# Crystals of three elements: mean nearest-neighbour distance and formation energy

This page collects mean nearest-neighbour distance and formation energy for 7 crystals of three elements. All values come from PBEsol calculations in the unnamed code.

| crystal | structure | mean nearest-neighbour distance (Å) | formation energy (eV/atom) |
|---|---|---|---|
| UReB4 | Cmmm | 1.968 | -0.55 |
| ThPbBr6 | P-31c | 2.847 | -1.54 |
| Si3Ge3N8 | Cc | 1.760 | -0.68 |
| Ti3VS8 | Immm | 2.314 | -1.14 |
| NdSiO | R-3m | 2.324 | -2.12 |
| NbGe3O8 | Cmmm | 1.984 | -1.52 |
| ZrSi4C5 | P3m1 | 1.919 | -0.11 |

The mean nearest-neighbour distance ranges from 1.760 Å for Si3Ge3N8 to 2.847 Å for ThPbBr6. In most cases, a larger mean nearest-neighbour distance goes together with a lower formation energy.

One departure is seen for UReB4, whose mean nearest-neighbour distance of 1.968 Å is larger than the 1.760 Å of Si3Ge3N8, while its formation energy of -0.55 eV/atom is higher than the -0.68 eV/atom of Si3Ge3N8. Compare UReB4 and NbGe3O8: almost equal in mean nearest-neighbour distance (1.968 Å, 1.984 Å), they part clearly in formation energy (-0.55 eV/atom, -1.52 eV/atom).